Worked example: density, mean nearest-neighbour distance and formation energy of crystals that contain zirconium

For this exercise, 10 crystals that contain zirconium were calculated with PET-OMat-S in UPET 0.3.1, and the table gives their density, mean nearest-neighbour distance and formation energy. Keep in mind that the mean atomic mass needs no calculation of this kind, since the formula alone fixes it.

| crystal | structure | density (g/cm³) | mean nearest-neighbour distance (Å) | formation energy (eV/atom) | mean atomic mass (u) |
|---|---|---|---|---|---|
| ZrTa | CsCl type | 11.08 | 2.9812 | 0.1992 | 136.1 |
| Zr2CoCu | Pm | 7.45 | 2.6678 | -0.2506 | 76.2 |
| ZrHfSe4 | P-4m2 | 6.65 | 2.6580 | -1.0508 | 97.6 |
| CaZrPt6B | P4mm | 14.85 | 2.5191 | -0.8465 | 145.8 |
| Zr3NbN4 | Cmmm | 7.41 | 2.2718 | -1.6020 | 52.8 |
| ZrNbN2 | P4/mmm | 7.61 | 2.2569 | -1.3617 | 53.0 |
| ZrMoCN | R3m | 7.80 | 2.2178 | -0.7688 | 53.3 |
| ZrNbW2N4 | Pmm2 | 11.70 | 2.1833 | -0.7578 | 76.0 |
| Zr2Ti2VN5 | Immm | 6.24 | 2.1641 | -1.5792 | 39.9 |
| ZrSi5N8 | R-3m | 4.33 | 1.8540 | -0.8675 | 24.6 |

Of the crystals in the table, ZrTa has the largest mean nearest-neighbour distance, 2.9812 Å, and ZrSi5N8 the smallest, 1.8540 Å. If we order the crystals by mean nearest-neighbour distance, the mean atomic mass mostly increases along the list as well. Check Zr3NbN4 and ZrNbW2N4 for yourself. Zr3NbN4 has the larger mean nearest-neighbour distance (2.2718 Å, against 2.1833 Å for ZrNbW2N4), yet its mean atomic mass (52.8 u) is lower than that of ZrNbW2N4 (76.0 u). The trend also fails for Zr2CoCu and CaZrPt6B: Zr2CoCu has the larger mean nearest-neighbour distance of the two (2.6678 Å against 2.5191 Å), but its mean atomic mass is lower, 76.2 u compared with 145.8 u for CaZrPt6B.